The table lists the density of states near the Fermi level and work function of 6 films with (311) faces, calculated with HSE06 in the unnamed plane-wave code. The calculations used structures relaxed at the PBEsol level.

```
crystal,crystal structure,film,DOS within 0.2 eV of the Fermi level (states/eV per atom),work function (eV)
CuAu3(311),Cu3Au type,4.8 Å,0.22,4.96
Al3NiPt2(311),–,"7 Å, Ni at the surface",0.29,4.08
Al2Pt(311),–,"7 Å, Al at the surface",0.43,4.49
Co3Rh(311),Cu3Au type,6.5 Å,0.31,4.39
MnNi3(311),Cu3Au type,6.3 Å,0.23,4.12
Al3InPt2(311),–,"7 Å, In at the surface",0.43,4.34
```

No correlation between density of states near the Fermi level and work function can be identified from these values.